# Calculated bulk modulus, transverse speed of sound and elastic constant C13 of crystals that contain nickel

The 17 crystals that contain nickel in the table are listed with their bulk modulus, transverse speed of sound and elastic constant C13. These were obtained from calculations with PET-OMat-S in UPET.

\begin{tabular}{lrrrr}
\hline
crystal & structure & bulk modulus (GPa) & transverse speed of sound (km/s) & C13 (GPa) \\
\hline
NiPt2Rh & P3m1 & 221.75 & 1.8 & 158.77 \\
Al2NiAgRu & I4mm & 141.77 & 3.0 & 105.93 \\
Co6NiAg & P-6m2 & 169.76 & 2.8 & 103.15 \\
NbNiWSi6 & I4mm & 176.02 & 3.4 & 85.69 \\
Mn2NiAuSb2 & R3m & 88.64 & 1.8 & 67.17 \\
YAl8Ni4 & I4/mmm & 118.07 & 4.1 & 49.96 \\
TiNiRuW & P4mm & 207.45 & 2.6 & 166.55 \\
NiCuPt & P3m1 & 191.78 & 2.4 & 117.17 \\
Ni3SeS & R32 & 115.14 & 2.6 & 66.18 \\
Fe4Co3Ni & I4/mmm & 167.69 & 2.3 & 165.08 \\
Ni4HgGe & P-6m2 & 158.32 & 1.4 & 82.27 \\
MnNi2 & I4/mmm & 131.71 & 2.7 & 120.78 \\
Li4NiRu3O8 & R-3m & 108.80 & 2.8 & 69.88 \\
Ni4GeS8 & F-43m & 58.95 & 2.1 & 52.59 \\
Ti2Ta2Al5Ni & P4mm & 133.47 & 3.2 & 107.38 \\
Al4Co3Ni & R3 & 155.55 & 3.4 & 110.46 \\
CoNiCuPt & P4mm & 185.81 & 2.6 & 153.00 \\
\hline
\end{tabular}

The highest elastic constant C13 belongs to TiNiRuW (166.55 GPa), the lowest elastic constant C13 to YAl8Ni4 (49.96 GPa). A higher elastic constant C13 generally goes with a higher bulk modulus.

MnNi2 and NbNiWSi6 run against this tendency. MnNi2 has the higher elastic constant C13, 120.78 GPa against 85.69 GPa, but its bulk modulus, 131.71 GPa, is lower than the 176.02 GPa of NbNiWSi6. The same deviation also occurs for Fe4Co3Ni and NiCuPt. With 165.08 GPa, Fe4Co3Ni has the higher elastic constant C13 of the two (NiCuPt: 117.17 GPa), yet its bulk modulus of 167.69 GPa is lower than the 191.78 GPa of NiCuPt. For the 3 crystals that contain platinum, the elastic constant C13 averages 142.98 GPa, compared with 96.65 GPa for all others.